The bulk modulus, elastic constant C33 and shear modulus were calculated for 11 crystals of three elements. The method is PET-OMat-S. The program is UPET.

| crystal | structure | bulk modulus (GPa) | C33 (GPa) | shear modulus (GPa) |
|---|---|---|---|---|
| Ag3BiS3 | R3c | 22 | 20.35 | 7.5 |
| Cd5Hg2S7 | R3m | 52 | 86.11 | 17.6 |
| CaLiBi | P4/nmm | 31 | 43.46 | 23.0 |
| ZnSiS3 | R3c | 83 | 126.53 | 28.7 |
| Nb2MnFe | P4/mmm | 187 | 288.30 | 68.5 |
| ScGa2N3 | P6_3mc | 149 | 273.39 | 70.0 |
| TiSi2C3 | I-4m2 | 184 | 312.16 | 70.4 |
| AlCoPt2 | R3m | 186 | 346.51 | 73.8 |
| Zr2AlN | P6_3/mmc | 127 | 217.98 | 83.4 |
| LaSc2N3 | P-3m1 | 155 | 343.58 | 100.4 |
| HfMoN | P3m1 | 217 | 377.44 | 101.5 |

Crystals with a higher elastic constant C33 mostly have a higher shear modulus. Compare Nb2MnFe and Zr2AlN. Nb2MnFe has a higher elastic constant C33, 288.30 GPa against 217.98 GPa. Yet its shear modulus is lower, 68.5 GPa against 83.4 GPa. The mean shear modulus is 17.9 GPa for the crystals that contain sulfur. There are 3 of them. The mean for all other crystals is 73.9 GPa.